The table summarizes MS2 results from VASP for the density and mean nearest-neighbour distance of 8 crystals of space group Pmm2. Only the mean atomic mass is not computed here. It is fixed by the formula of each crystal.

| crystal | density (g/cm³) | mean nearest-neighbour distance (Å) | mean atomic mass (u) |
|---|---|---|---|
| Al2Ga2PN3 | 4.4 | 1.9773 | 33.30 |
| AlGaSbN | 5.3 | 2.1354 | 58.12 |
| Al3InAsP3 | 3.4 | 2.4082 | 45.45 |
| SiGe7 | 4.9 | 2.4336 | 67.06 |
| AlGaSbP | 4.3 | 2.4596 | 62.36 |
| AlGaSbAs | 4.7 | 2.5233 | 73.35 |
| AlIn7As8 | 5.4 | 2.5903 | 89.38 |
| GaIn7As8 | 5.5 | 2.5925 | 92.05 |

The highest density in the table belongs to GaIn7As8 (5.5 g/cm³), and the lowest to Al3InAsP3 (3.4 g/cm³). Broadly, crystals with a higher mean atomic mass also tend to have a higher density. Not every crystal follows this pattern. Compare AlGaSbAs and AlGaSbN, whose mean atomic mass values are 73.35 u and 58.12 u, respectively. Although the mean atomic mass of AlGaSbAs is higher, its density (4.7 g/cm³) is lower than that of AlGaSbN (5.3 g/cm³). A volume per atom of 25.8 Å³ for AlGaSbAs, against 18.2 Å³ for AlGaSbN, is why AlGaSbAs ends up less dense even though its atoms are heavier. Density is mean atomic mass divided by volume per atom, and here the volume difference outweighs the mass difference.